Density and volume per atom for crystals of space group C2/m that contain molybdenum

Below are 18 crystals of space group C2/m that contain molybdenum with their density and volume per atom. All values come from r2SCAN calculations run in VASP 6.6.1.

| crystal | density (g/cm³) | volume per atom (Å³) |
|---|---|---|
| Li2VMoO4 | 5.41 | 8.620 |
| V3MoO8 | 5.09 | 10.243 |
| ZrMo5N6 | 8.74 | 10.376 |
| Cr2Mo2C3 | 7.44 | 10.583 |
| Ta2MoC3 | 12.52 | 10.920 |
| Y5Mo2O12 | 5.49 | 13.184 |
| WMo3Si8 | 7.19 | 13.393 |
| Al8Mo3 | 5.11 | 14.894 |
| W2Mo5 | 12.74 | 15.777 |
| ZrTi2MoSi4 | 5.19 | 15.811 |
| MgAlMo4 | 7.46 | 16.149 |
| Ag3Mo5 | 10.28 | 16.215 |
| Ta3Mo4 | 13.26 | 16.576 |
| V3MoS8 | 4.20 | 16.659 |
| TiTa4Mo | 13.74 | 17.472 |
| K2MoO4 | 3.12 | 18.104 |
| HfTiMo2S8 | 4.80 | 19.470 |
| V3MoSe8 | 6.10 | 19.980 |

We see no clear link between the density and the volume per atom among these crystals. Density is the mean atomic mass divided by the volume per atom. With mass in u and volume in Å³, multiplying by 1.6605 gives g/cm³.